**Crystals that contain platinum: c-axis Drude plasma energy and density**

The table below lists the c-axis Drude plasma energy and density of 12 crystals that contain platinum. All values were calculated with PBEsol in Quantum ESPRESSO.

| crystal | c-axis Drude plasma energy (eV) | density (g/cm³) |
|---|---|---|
| PtIr (P4/mmm) | 9.099 | 22.17 |
| ZnPt (WC type) | 8.899 | 15.18 |
| PtIr3 (P-6m2) | 7.689 | 22.32 |
| PdPt3 (P4/mmm) | 7.619 | 19.34 |
| AlCuPt2 (I-4m2) | 7.275 | 14.43 |
| PdPt (R-3m) | 7.242 | 16.99 |
| Cu2Pt (I4/mmm) | 6.583 | 14.22 |
| Fe2NiPt (I4/mmm) | 5.992 | 12.51 |
| PtRu3 (P-6m2) | 5.026 | 15.05 |
| AlPt (I4_1/amd) | 4.585 | 12.85 |
| Al3NiPt (P3m1) | 4.397 | 7.55 |
| TiAl2Pt (P4/mmm) | 4.023 | 8.21 |

- The c-axis Drude plasma energy ranges from 4.023 eV for TiAl2Pt up to 9.099 eV for PtIr.
- As a rough trend, the density is higher for crystals whose c-axis Drude plasma energy is higher.
- ZnPt and PdPt3 go against this tendency. ZnPt has the higher c-axis Drude plasma energy of the two (8.899 eV against 7.619 eV), but its density (15.18 g/cm³) is lower than that of PdPt3 (19.34 g/cm³).
- A further exception is Cu2Pt. Its c-axis Drude plasma energy is higher than that of PtRu3 (6.583 eV compared with 5.026 eV), yet its density (14.22 g/cm³) is lower than that of PtRu3 (15.05 g/cm³).
- The mean c-axis Drude plasma energy is 5.070 eV for the 4 crystals that contain aluminium and 7.269 eV for the others.